### Computed minimum direct gaps for crystals that contain germanium

The minimum direct gaps of 18 crystals that contain germanium were calculated with WC in GPAW 26.7.0, and the results are collected in the following table. The calculations were performed on structures relaxed beforehand with PBE. No calculation is needed for the mean atomic mass, which follows from the composition given by the formula.

| crystal | structure | minimum direct gap (eV) | mean atomic mass (u) |
|---|---|---|---|
| SiGe4 | C2/m | 0.162 | 64 |
| Ge3TeSeS | P3m1 | 0.578 | 76 |
| HfSiGeSe6 | P2 | 0.651 | 84 |
| HfGeO4 | Cmmm | 1.391 | 53 |
| Ge3N4 | P6_3/m | 1.837 | 39 |
| Zr3GeO8 | Immm | 1.973 | 40 |
| Si2GeSnO8 | P2/m | 2.077 | 31 |
| Zr3GeO8 | Cmmm | 2.155 | 40 |
| SiGeO4 | P-42_1m | 2.570 | 27 |
| RbAgGeF6 | P3m1 | 2.970 | 42 |
| Si3Ge3N8 | Pm | 3.117 | 30 |
| GeSiC2 | P3m1 | 3.168 | 31 |
| Si3GeO8 | C2/m | 3.496 | 24 |
| Si2GeN4 | P2_1/m | 3.590 | 26 |
| Si3GeO8 | C2 | 4.695 | 24 |
| Si2GeO6 | C2 | 4.743 | 25 |
| RbNaGeF6 | P3m1 | 5.756 | 33 |
| RbKGeF6 | P3m1 | 5.822 | 35 |

Mean atomic mass and minimum direct gap are negatively correlated in this set: crystals whose mean atomic mass is higher mostly have a smaller minimum direct gap. This does not apply to every pair. RbKGeF6 has a higher mean atomic mass than SiGeO4 (35 u and 27 u) and nevertheless a larger minimum direct gap (5.822 eV and 2.570 eV). The largest minimum direct gap in the table belongs to RbKGeF6 (5.822 eV), the smallest minimum direct gap to SiGe4 (0.162 eV). These calculations say nothing about whether all of the crystals can be made, and some exist only on paper.